Point defects in crystals that contain nitrogen: calculated change in volume per atom and distance to the site's neighbours

The following table reports calculated values of the change in volume per atom and distance to the site's neighbours for 20 point defects in crystals that contain nitrogen, obtained at the r2SCAN level in VASP.

```
crystal     crystal structure                      defect  change in volume (%)  mean distance to neighbours (Å)
Ca2AuN                   Cmcm                    12.5% Bi                 2.071                           3.3477
Y4HfN5                   I4/m   S-doped, cell of 30 atoms                 3.108                           2.5938
ZrN                 rock salt   F-doped, cell of 32 atoms                 1.216                           2.4900
HfNbCN                    R3m   S-doped, cell of 28 atoms                 3.568                           2.4726
Ta2Nb3N5                   C2                      20% As                13.110                           2.4365
YSc4N5                   R-3m   C-doped, cell of 30 atoms                 0.788                           2.3646
Ti8CN7                   Cmmm                     7.14% P                 3.793                           2.3034
Hf2Ti3CN4                R-3m                      25% Zr                 0.529                           2.2821
TaNbN2                   Imm2                      20% Zr                 1.128                           2.2811
Nb2CN                    Imm2                       25% B                 1.401                           2.2730
InN                  wurtzite                     5.56% O                 0.592                           2.2355
Al2GaIn3N6                 Cm   P-doped, cell of 24 atoms                 4.995                           2.2115
Sc5Al2N7                 C2/m                     7.14% C                 0.846                           2.2083
Ti4CN3                   R-3m                     8.33% O                 0.265                           2.2003
GaN                  wurtzite                      25% Au                 6.772                           2.1455
HfSi2N4                  Imma                      25% Sb                13.470                           2.1205
Si3Ge3N8                   Pm  Sb-doped, cell of 28 atoms                 2.085                           2.0275
GaInN2                    R3m  Zn-doped, cell of 28 atoms                -2.222                           2.0132
AlIn2N3                    Cm                      25% Si                -0.174                           1.8236
BaSi6N8O                 Imm2  Al-doped, cell of 32 atoms                 1.589                           1.7941
```

The changes in volume per atom do not follow the distances to the site's neighbours in any recognisable way across these crystals. Although the distances to the site's neighbours of S-doped HfNbCN (2.4726 Å) and Ta2Nb3N5 with 20% As (2.4365 Å) are almost equal, their changes in volume per atom differ markedly, at 3.568 % and 13.110 %. Zn-doped GaInN2 has the smallest change in volume per atom in the table, -2.222 %, whereas that of HfSi2N4 with 25% Sb, 13.470 %, is the largest.